Maximum atomic spin moments for crystals that contain oxygen

Below you will find 18 crystals that contain oxygen. Their maximum atomic spin moments were computed with r2SCAN in VASP 6.6.1. All structures used here were first relaxed with PBEsol. The mean atomic mass does not come out of the calculations but follows from the chemical formula.

\begin{tabular}{lrr}
\hline
crystal & mean atomic mass (u) & max. spin moment of an atom (μB) \\
\hline
LaAlFe2O6 (R32) & 37 & 4.05 \\
MnBiO3 (R3c) & 62 & 3.78 \\
VMn3Ag2O8 (R-3m) & 40 & 3.38 \\
BaFe2PbO6 (P4/mmm) & 55 & 3.32 \\
Mn3InAuO8 (Cm) & 47 & 3.01 \\
ZnCr2O4 (I4\_1/amd) & 33 & 2.82 \\
SrFeCuO3 (P2/m) & 43 & 2.76 \\
SrMnO3 (P6\_3/mmc) & 38 & 2.76 \\
CoSnO3 (R-3) & 45 & 2.68 \\
CoSnBi2O6 (R3) & 69 & 2.65 \\
Mg3NiSi2O8 (Pmc2\_1) & 23 & 1.71 \\
Sr2NiTeO6 (C2/m) & 46 & 1.68 \\
NiWO4 (P2/c) & 51 & 1.65 \\
NiPbBi2O6 (R3) & 78 & 1.63 \\
SrRuO3 (I4/mcm) & 47 & 1.42 \\
TaRuO4 (P2\_1/c) & 58 & 0.81 \\
ZnCuH4S2O10 (P-1) & 20 & 0.72 \\
TiRuBi2O6 (P4/mmm) & 66 & 0.50 \\
\hline
\end{tabular}

The maximum atomic spin moment ranges from 0.50 μB for TiRuBi2O6 up to 4.05 μB for LaAlFe2O6. We do not see any clear link between mean atomic mass and maximum atomic spin moment for these crystals.